This table brings together 10 crystals that contain tellurium and their band gaps. The numbers come from G0W0@r2SCAN calculations run in VASP 6.6.1. The crystal structures had been relaxed beforehand with PBEsol. The mean atomic mass is included for reference and follows from the formula alone.

| crystal | band gap (eV) | mean atomic mass (u) |
|---|---|---|
| ZnPb3Te2Se2 (R3m) | 0.5 | 137.52 |
| SnPb3Te2Se2 (R3m) | 0.6 | 144.18 |
| CdPb3Te2Se2 (R3m) | 0.9 | 143.39 |
| In2Ag2Te3S (C2) | 0.9 | 107.53 |
| ZnCdTeSe (P3m1) | 1.8 | 96.09 |
| MgCdTeSe (P3m1) | 2.2 | 85.82 |
| BeCdTeSe (P3m1) | 2.5 | 82.00 |
| ZnBe3Cd2Te3Se3 (P31m) | 2.6 | 78.08 |
| Li2In2Te3S (C2) | 2.6 | 82.30 |
| Zn2Be3CdTe3Se3 (P31m) | 2.7 | 74.16 |

A higher mean atomic mass mostly goes with a smaller band gap in this table, although the trend is not strict. Not all crystals follow this pattern. The mean atomic mass is higher for SnPb3Te2Se2 (144.18 u) than for ZnPb3Te2Se2 (137.52 u), whereas the band gap of SnPb3Te2Se2 (0.6 eV) is larger than that of ZnPb3Te2Se2 (0.5 eV). No crystal here goes above the band gap of Zn2Be3CdTe3Se3, which is 2.7 eV, or below that of ZnPb3Te2Se2, which is 0.5 eV. The 3 crystals that contain lead have a mean band gap of 0.7 eV. The others average 2.2 eV.